This page gathers Drude plasma energy, Fermi velocity and density of states near the Fermi level for 15 crystals that contain aluminium. None of these numbers are measured. They come from r2SCAN calculations run in the unnamed plane-wave code.

```json
[
  {"crystal": "TiAlCuPt", "structure": "F-43m", "Drude plasma energy (eV)": 1.9, "mean Fermi velocity (×10⁵ m/s)": 2.7, "DOS within 0.2 eV of the Fermi level (states/eV per atom)": 0.4},
  {"crystal": "Ti2AlRu", "structure": "P3m1", "Drude plasma energy (eV)": 3.7, "mean Fermi velocity (×10⁵ m/s)": 2.9, "DOS within 0.2 eV of the Fermi level (states/eV per atom)": 0.8},
  {"crystal": "TiAlCuRh", "structure": "F-43m", "Drude plasma energy (eV)": 3.9, "mean Fermi velocity (×10⁵ m/s)": 3.1, "DOS within 0.2 eV of the Fermi level (states/eV per atom)": 0.7},
  {"crystal": "AlWC2", "structure": "P3m1", "Drude plasma energy (eV)": 3.4, "mean Fermi velocity (×10⁵ m/s)": 3.2, "DOS within 0.2 eV of the Fermi level (states/eV per atom)": 0.4},
  {"crystal": "AlGaIr2", "structure": "P4/mmm", "Drude plasma energy (eV)": 4.6, "mean Fermi velocity (×10⁵ m/s)": 3.6, "DOS within 0.2 eV of the Fermi level (states/eV per atom)": 0.3},
  {"crystal": "AlCuRu2", "structure": "Heusler", "Drude plasma energy (eV)": 6.7, "mean Fermi velocity (×10⁵ m/s)": 3.7, "DOS within 0.2 eV of the Fermi level (states/eV per atom)": 1.2},
  {"crystal": "TiAlMo2", "structure": "P4/mmm", "Drude plasma energy (eV)": 4.5, "mean Fermi velocity (×10⁵ m/s)": 4.1, "DOS within 0.2 eV of the Fermi level (states/eV per atom)": 0.6},
  {"crystal": "Al2NiRu", "structure": "Heusler", "Drude plasma energy (eV)": 4.9, "mean Fermi velocity (×10⁵ m/s)": 4.4, "DOS within 0.2 eV of the Fermi level (states/eV per atom)": 0.4},
  {"crystal": "NbAl", "structure": "I4_1/amd", "Drude plasma energy (eV)": 4.5, "mean Fermi velocity (×10⁵ m/s)": 4.7, "DOS within 0.2 eV of the Fermi level (states/eV per atom)": 0.5},
  {"crystal": "Zr2AlN", "structure": "R-3m", "Drude plasma energy (eV)": 4.1, "mean Fermi velocity (×10⁵ m/s)": 4.9, "DOS within 0.2 eV of the Fermi level (states/eV per atom)": 0.4},
  {"crystal": "AlRhRuW", "structure": "P4mm", "Drude plasma energy (eV)": 6.0, "mean Fermi velocity (×10⁵ m/s)": 5.4, "DOS within 0.2 eV of the Fermi level (states/eV per atom)": 0.6},
  {"crystal": "Al3Mo", "structure": "Cu3Au type", "Drude plasma energy (eV)": 6.1, "mean Fermi velocity (×10⁵ m/s)": 5.8, "DOS within 0.2 eV of the Fermi level (states/eV per atom)": 0.5},
  {"crystal": "NbAlC", "structure": "R3m", "Drude plasma energy (eV)": 3.8, "mean Fermi velocity (×10⁵ m/s)": 5.9, "DOS within 0.2 eV of the Fermi level (states/eV per atom)": 0.2},
  {"crystal": "NbAlRh2", "structure": "P4/mmm", "Drude plasma energy (eV)": 6.4, "mean Fermi velocity (×10⁵ m/s)": 6.0, "DOS within 0.2 eV of the Fermi level (states/eV per atom)": 0.5},
  {"crystal": "AlCu2Ag", "structure": "P4mm", "Drude plasma energy (eV)": 8.2, "mean Fermi velocity (×10⁵ m/s)": 11.4, "DOS within 0.2 eV of the Fermi level (states/eV per atom)": 0.3}
]
```

The highest Drude plasma energy in the table belongs to AlCu2Ag (8.2 eV). The lowest Drude plasma energy belongs to TiAlCuPt (1.9 eV). If you compare pairs of crystals, the one with the higher Drude plasma energy mostly also has the higher Fermi velocity. The tendency does not hold for AlCuRu2 and NbAlC. The Drude plasma energy of AlCuRu2 is 6.7 eV and that of NbAlC is 3.8 eV, but the Fermi velocity of AlCuRu2 (3.7 ×10⁵ m/s) is lower than that of NbAlC (5.9 ×10⁵ m/s). The 4 crystals that contain titanium have a mean Drude plasma energy of 3.5 eV. For the others the mean is 5.3 eV.